This entry collects calculated values of the mean nearest-neighbour distance, band gap and density for 7 crystals of space group Pnnm. All calculations were carried out in the unnamed plane-wave code at the r2SCAN+D3(BJ) level.

| crystal | mean nearest-neighbour distance (Å) | band gap (eV) | density (g/cm³) |
|---|---|---|---|
| SrCl2 | 2.8844 | 6.1 | 2.8 |
| PdSe2 | 2.4475 | 0.0 | 7.2 |
| SiN | 1.7351 | 2.1 | 2.8 |
| RuS2 | 2.2569 | 1.0 | 6.0 |
| GaTeCl | 2.3339 | 2.6 | 4.5 |
| CN | 1.4247 | 4.2 | 3.5 |
| La4S3N2 | 2.5544 | 1.4 | 5.4 |

A tendency can be seen for the density to be lower in those crystals whose band gap is larger. CN and SiN illustrate that the relation is not strict: CN has the larger band gap of the two (4.2 eV against 2.1 eV), yet the higher density (3.5 g/cm³ against 2.8 g/cm³).